## Computed lattice parameter b and bulk modulus for crystals of space group I2_12_12_1

Calculations with SevenNet-l3i5 in SevenNet 0.13.0 have now been completed for 11 crystals of space group I2_12_12_1, and the table presents the resulting lattice parameter b and bulk modulus.

\begin{tabular}{lrr}
\hline
crystal & b (Å) & bulk modulus (GPa) \\
\hline
SiGeSnN4 & 7.12 & 176 \\
CdSiSbAs & 6.24 & 45 \\
SbNO & 5.93 & 22 \\
ZnGeSbP & 5.86 & 55 \\
ZnSnAsP & 5.85 & 59 \\
AlGaAsP & 5.62 & 73 \\
V2CoNiSiGe & 5.49 & 215 \\
GaInAsN & 5.43 & 72 \\
AsNO & 5.22 & 40 \\
ZnGeSeC & 5.15 & 81 \\
PNO & 4.85 & 48 \\
\hline
\end{tabular}

The values of bulk modulus and lattice parameter b do not appear to be related in any systematic way here. The largest lattice parameter b in the table belongs to SiGeSnN4 (7.12 Å), the smallest to PNO (4.85 Å).